Below are calculated values of the bulk modulus, transverse speed of sound and formation energy for 6 crystals that contain phosphorus. The method throughout was PBE, run in CP2K.

| crystal | structure | bulk modulus (GPa) | transverse speed of sound (km/s) | formation energy (eV/atom) |
|---|---|---|---|---|
| YP | zinc blende | 56.63 | 1.7 | -1.163 |
| LaP | rock salt | 74.08 | 3.0 | -1.594 |
| Zn2Ge2AsP3 | C2 | 68.97 | 3.2 | -0.218 |
| TaP | I4_1md | 205.00 | 3.3 | -0.976 |
| WP | WC type | 242.67 | 3.4 | -0.432 |
| YP | rock salt | 86.56 | 3.8 | -1.718 |

No obvious pattern links the transverse speed of sound of these crystals to their formation energy. The formation energy is highest for Zn2Ge2AsP3 (-0.218 eV/atom) and lowest for YP (rock salt) (-1.718 eV/atom).